Crystals of three elements: elastic constant C44 and minimum optical phonon frequency

This brief covers 11 crystals of three elements. For each, it gives elastic constant C44 and minimum optical phonon frequency. The values come from PBEsol calculations run in VASP.

```
crystal      structure  C44 (GPa)  min. optical phonon at Γ (cm⁻¹)
HfTaC2          P4/mmm        193                           163.35
TiCr3N4          Pm-3m        128                           151.87
Zr2Hf3N5        I4/mmm        126                            92.49
CoSiGe    half-Heusler         61                           240.38
CsNa2As        Heusler          1                            62.13
NbRhSi    half-Heusler        100                           251.95
AlGaAu            P4mm         25                            55.33
AlCuPt2         P4/mmm        113                            98.71
Zn3BN3          P4/mmm         20                            82.45
Cu2HgI4          P-42m         13                            35.52
KZnSb           P4/nmm         10                            32.21
```

The trend is positive. A higher minimum optical phonon frequency usually comes with a higher elastic constant C44. Not every pair fits. For CoSiGe, the minimum optical phonon frequency is 240.38 cm⁻¹, higher than the 92.49 cm⁻¹ of Zr2Hf3N5. Its elastic constant C44 of 61 GPa is lower than the 126 GPa of Zr2Hf3N5. No crystal here exceeds HfTaC2 in elastic constant C44, at 193 GPa. None falls below CsNa2As, at 1 GPa.